For 6 crystals of space group P-4m2 that contain phosphorus, the table reports the lattice parameter c, volume per atom and band gap. These are calculated values: GPAW was used with PBEsol+D3 throughout.

```
crystal   c (Å)  volume per atom (Å³)  band gap (eV)
In2BiP   6.2473                 30.29            0.0
GaInP2   5.6727                 22.49            1.0
GaAlP2   5.4480                 20.28            1.5
Ga2PN    4.9899                 15.62            0.0
Al2PN    4.8871                 14.65            0.0
B2PN     4.1270                  8.54            0.3
```

Every crystal holds the same place whether the table is sorted by volume per atom or by lattice parameter c. In2BiP has the largest volume per atom in this set, 30.29 Å³, while B2PN has the smallest, 8.54 Å³. The 3 crystals that contain nitrogen have a mean volume per atom of 12.94 Å³, and the others one of 24.35 Å³. The volume per atom increases step by step along B2PN 8.54 Å³, Al2PN 14.65 Å³, Ga2PN 15.62 Å³, where one element is exchanged for the one below it in the same group.